Density and minimum optical phonon frequency of crystals of space group Amm2 that contain oxygen

The table lists the density and minimum optical phonon frequency of 10 crystals of space group Amm2 that contain oxygen, calculated with SevenNet-0 in SevenNet 0.13.0.

| crystal | density (g/cm³) | min. optical phonon at Γ (cm⁻¹) |
|---|---|---|
| KInCu2O4 | 5.29 | −231 |
| KScHf2O6 | 6.36 | −44 |
| NaLaHf2O6 | 7.32 | −37 |
| VWO5 | 5.63 | −407 |
| Ba2NbFeO6 | 6.14 | 88 |
| KYHf2O6 | 6.87 | −55 |
| ZrHf2SnO8 | 8.29 | −43 |
| Hf2SnPbO6 | 8.90 | −47 |
| KScNb2O6 | 4.52 | −30 |
| ScCuSn2O6 | 5.44 | −115 |

The density of Hf2SnPbO6, 8.90 g/cm³, is the highest density in the set. At the other end lies KScNb2O6, with 4.52 g/cm³. The density shows no systematic dependence on the minimum optical phonon frequency among these crystals. Separating the 5 crystals that contain hafnium from the others gives mean density values of 7.55 g/cm³ and 5.40 g/cm³, respectively. The phonon frequencies in the table follow the usual convention: an imaginary frequency is reported as a negative number. A structure with such a frequency is not stable in this form.